### Crystals that contain oxygen compared by band gaps

Here we compare band gaps for 11 crystals that contain oxygen. The values come from calculations with r2SCAN, run in VASP. The geometry was not relaxed here. That step used rev-vdW-DF2 beforehand. Unlike the other values, the mean atomic mass is not computed. It is read off the formula.

| crystal | structure | band gap (eV) | mean atomic mass (u) |
|---|---|---|---|
| Mg2ZnCdO4 | P4mm | 0.0 | 36.30 |
| CsGaO2 | P4/mmm | 0.0 | 58.66 |
| Mo3Se4O5 | Amm2 | 0.0 | 56.98 |
| CuO | Cmce | 0.0 | 39.77 |
| ZnHgSn2O4 | P4mm | 0.2 | 70.92 |
| ZnSn7O8 | Cm | 0.5 | 64.02 |
| TiSO | P3m1 | 0.8 | 31.98 |
| CdSn3O4 | C2/m | 0.9 | 66.57 |
| GeSnO2 | Pma2 | 2.1 | 55.83 |
| AgPb4ClO4 | P4/n | 2.5 | 103.61 |
| WSiGeO6 | P2 | 3.0 | 42.28 |

Compare mean atomic mass with band gap. No clear pattern emerges in this table.